Here we collect calculated values of the density of states near the Fermi level and defect formation energy for 7 point defects in crystals that contain niobium. Every value comes from r2SCAN calculations run in VASP.

| crystal | crystal structure | defect | DOS within 0.4 eV of the Fermi level (states/eV per atom) | defect formation energy (eV) |
|---|---|---|---|---|
| NbW2S6 | – | S-on-W antisite (site 1 of 2), sheet, cell of 27 atoms | 0.4 | 5.136 |
| NbSi2 | P6_222 | Nb vacancy, cell of 26 atoms | 0.3 | 4.229 |
| TaNb7N8 | Fmm2 | Nb vacancy (site 1 of 4), cell of 31 atoms | 0.2 | 3.858 |
| NbAlCo2 | Heusler | Co-on-Nb antisite, cell of 32 atoms | 0.3 | 1.656 |
| Ti2NbSi2 | P4/mbm | Nb-on-Ti antisite, cell of 30 atoms | 0.4 | 0.093 |
| ZrTiNbN3 | Imm2 | Ti-on-Zr antisite, cell of 30 atoms | 0.4 | -0.038 |
| Hf2Ta3NbC6 | Pm | Hf-on-Ta antisite (site 3 of 3), cell of 24 atoms | 0.3 | -0.957 |

Knowing the density of states near the Fermi level of a crystal here tells us little about its defect formation energy. For the defect formation energy, the extremes are the S-on-W antisite in NbW2S6 (5.136 eV) and the Hf-on-Ta antisite in Hf2Ta3NbC6 (-0.957 eV), the former being the highest and the latter the lowest.